# Calculated lattice thermal conductivity at 300 K, transverse speed of sound and longitudinal speed of sound of crystals that contain oxygen

This table collects lattice thermal conductivity at 300 K, transverse speed of sound and longitudinal speed of sound for 8 crystals that contain oxygen, each calculated with PET-OMat-S in UPET.

```
crystal    structure  lattice thermal conductivity at 300 K (W/(m K))  transverse speed of sound (km/s)  longitudinal speed of sound (km/s)
SiO2          rutile                                            65.62                             6.886                                11.3
TiO2            Pbcn                                             5.39                             4.329                                 8.5
GaBO3           R-3c                                            12.40                             4.489                                 8.0
KAlC2O6          R-3                                             4.85                             3.796                                 6.5
ZrHf3O8         P2/m                                            12.53                             3.432                                 6.4
GaInO3      P6_3/mmc                                            16.83                             3.361                                 6.4
Ba2TaAlO6      Fm-3m                                             6.69                             3.490                                 6.2
SiO2          P3_121                                             5.59                             4.137                                 6.2
```

As a rule, the entries with a higher transverse speed of sound are also those with a higher longitudinal speed of sound. Ba2TaAlO6 and GaInO3 go against this: Ba2TaAlO6 has the higher transverse speed of sound of the two (3.490 km/s against 3.361 km/s), yet its longitudinal speed of sound is lower, 6.2 km/s against 6.4 km/s. SiO2 (P3_121) and ZrHf3O8 are another exception. SiO2 (P3_121) has the higher transverse speed of sound (4.137 km/s against 3.432 km/s), yet its longitudinal speed of sound is lower, at 6.2 km/s compared with 6.4 km/s.